The table lists the calculated band gaps of 6 crystals that contain sulfur, obtained at the r2SCANh level with VASP. The structures used here had first been relaxed with rev-vdW-DF2. The average atomic mass came from the formula alone, not from the calculations.

| crystal | structure | mean atomic mass (u) | band gap (eV) |
|---|---|---|---|
| ScGe2SbS5 | P3m1 | 52 | 1.21 |
| MgSnSeS | P-6m2 | 64 | 1.23 |
| MnBiS3 | C2/m | 72 | 0.85 |
| Ge4Te2SeS | Cm | 82 | 0.96 |
| Ge4Te2SeS | P1 | 82 | 1.10 |
| WS2 | R3m | 83 | 1.60 |

The largest band gap belonged to WS2 (1.60 eV), the smallest to MnBiS3 (0.85 eV). In this table, the mean atomic mass and the band gap showed no clear relation to each other.